This table holds calculated elastic constant C13, Grüneisen parameter, minimum optical phonon frequency and entropy at 298 K for 11 crystals of space group P4/mmm. The method was PBEsol, and the program was Quantum ESPRESSO 7.5.

```
crystal   C13 (GPa)  Grüneisen parameter at 300 K  min. optical phonon at Γ (cm⁻¹)  entropy at 298 K (J/(K·mol of atoms))
SrCa2SbN       19.9                         1.404                            72.25                                     33
VPt           167.1                         2.214                           175.47                                     32
NbAlIr2       196.4                         2.111                           105.85                                     31
Al2CuIr       154.1                         2.273                           121.03                                     29
Al2CuRh       144.4                         2.162                           133.61                                     28
Hf2CN         108.2                         1.706                           158.05                                     20
MgZnO2        121.8                         1.802                           182.13                                     19
ZrTiN2        111.0                         1.880                           225.92                                     18
HfTiC2        108.0                         1.681                           227.03                                     16
ScAlN2        132.9                         2.469                           192.03                                     15
TiVC2         122.0                         1.837                           292.45                                     13
```

Of all entries, NbAlIr2 has the highest elastic constant C13 (196.4 GPa) and SrCa2SbN the lowest (19.9 GPa). Crystals with a larger Grüneisen parameter mostly have a higher elastic constant C13 as well. ScAlN2 and NbAlIr2 go against this tendency. The Grüneisen parameter of ScAlN2 is 2.469 and that of NbAlIr2 is 2.111, but the elastic constant C13 of ScAlN2, 132.9 GPa, is lower than that of NbAlIr2, 196.4 GPa.